**Computed volume per atom and density of states near the Fermi level across crystals of space group P4/mmm**

This brief covers 11 crystals of space group P4/mmm. Their volume per atom and density of states near the Fermi level were calculated with SCAN+rVV10, run in VASP 6.6.1. The mean atomic mass is not a calculated result but follows from the formula.

| crystal | mean atomic mass (u) | volume per atom (Å³) | DOS within 0.2 eV of the Fermi level (states/eV per atom) |
|---|---|---|---|
| Ti5Ru3 | 68 | 14.82 | 0.702 |
| Pt3Ir | 194 | 14.45 | 1.366 |
| FeNi | 57 | 10.87 | 0.574 |
| PtRu | 148 | 13.91 | 1.216 |
| CdGeSe2 | 86 | 22.26 | 0.082 |
| TiTaPb2O6 | 74 | 12.71 | 0.313 |
| Ti5Ir3 | 102 | 14.84 | 0.579 |
| WMoSi4 | 65 | 13.27 | 0.067 |
| Pt3Rh | 172 | 14.40 | 1.676 |
| Pt3Ru | 172 | 14.34 | 1.122 |
| AlPt | 111 | 13.88 | 0.312 |

The density of states near the Fermi level and the mean atomic mass broadly move together: crystals with a higher density of states near the Fermi level generally have a higher mean atomic mass. For Ti5Ru3 and AlPt the order is different: Ti5Ru3 has the higher density of states near the Fermi level (0.702 states/eV per atom versus 0.312 states/eV per atom), while its mean atomic mass (68 u) is lower than that of AlPt (111 u). A further exception is FeNi against CdGeSe2. FeNi has the higher density of states near the Fermi level (0.574 states/eV per atom against 0.082 states/eV per atom), yet its mean atomic mass, at 57 u, is lower than the 86 u of CdGeSe2. Values of density of states near the Fermi level range from 0.067 states/eV per atom for WMoSi4 to 1.676 states/eV per atom for Pt3Rh. Of the entries, 5 contain platinum. Their mean density of states near the Fermi level is 1.138 states/eV per atom, compared with 0.386 states/eV per atom for the others.